Calculations with PBE in VASP gave the volume per atom, density and minimum direct gap for 7 crystals that contain carbon, which are tabulated below.

| crystal | volume per atom (Å³) | density (g/cm³) | minimum direct gap (eV) |
|---|---|---|---|
| Hf2Al3C2N3 (Imm2) | 10.46 | 8.000 | 0.22 |
| CdHgC2S6 (R-3) | 21.26 | 4.135 | 0.91 |
| LuZnAlC2 (P-4m2) | 14.23 | 6.799 | 1.04 |
| VGaC2 (P3m1) | 12.33 | 4.873 | 1.21 |
| ZrC2O6 (C222) | 12.66 | 3.078 | 2.96 |
| Y2C2N4O (C2/c) | 12.04 | 4.196 | 3.63 |
| Si2CN4 (Aea2) | 13.54 | 2.176 | 4.42 |

Crystals with a higher density mostly showed a smaller minimum direct gap. The tendency did not hold for VGaC2 compared with CdHgC2S6: with a higher density (4.873 g/cm³ against 4.135 g/cm³), VGaC2 had a larger minimum direct gap, 1.21 eV against 0.91 eV. The highest density in the table was found for Hf2Al3C2N3, at 8.000 g/cm³, and the lowest for Si2CN4, at 2.176 g/cm³. Despite a similar density, 4.135 g/cm³ for CdHgC2S6 and 4.196 g/cm³ for Y2C2N4O, their minimum direct gap differed markedly, at 0.91 eV and 3.63 eV.